Each of the 10 crystals of three elements below appears with its density of states near the Fermi level and Fermi velocity, computed with PBE+SOC in FLEUR. Structural relaxation preceded the calculations and was done with PBE.

| crystal | structure | DOS within 0.2 eV of the Fermi level (states/eV per atom) | mean Fermi velocity (×10⁵ m/s) |
|---|---|---|---|
| TiTaAl2 | I4/mmm | 0.6 | 3.697 |
| ReMoP2 | P-3m1 | 0.5 | 4.795 |
| TaAl2Pt | I4/mmm | 0.6 | 3.111 |
| Hf2SN | P4/mmm | 0.5 | 8.000 |
| FeMoP2 | P-3m1 | 0.6 | 2.945 |
| RuMoN2 | P-3m1 | 0.9 | 3.622 |
| Ti2SiGe | Pmmm | 0.6 | 3.616 |
| HfMoP2 | P-3m1 | 0.4 | 3.649 |
| LiPd2Sb | Heusler | 0.4 | 7.729 |
| TaAl2Cu | I4/mmm | 1.1 | 2.652 |

In general, a higher density of states near the Fermi level goes with a lower Fermi velocity in this table, though not in every case. For RuMoN2 and FeMoP2, the tendency is reversed. Although RuMoN2 has the higher density of states near the Fermi level (0.9 states/eV per atom against 0.6 states/eV per atom), its Fermi velocity of 3.622 ×10⁵ m/s is higher than that of FeMoP2, 2.945 ×10⁵ m/s.

A further exception is found for ReMoP2 and HfMoP2: ReMoP2 has the higher density of states near the Fermi level (0.5 states/eV per atom against 0.4 states/eV per atom), yet its Fermi velocity is higher, at 4.795 ×10⁵ m/s compared with 3.649 ×10⁵ m/s for HfMoP2. At 8.000 ×10⁵ m/s, the Fermi velocity of Hf2SN is the highest in the table, while TaAl2Cu has the lowest, 2.652 ×10⁵ m/s.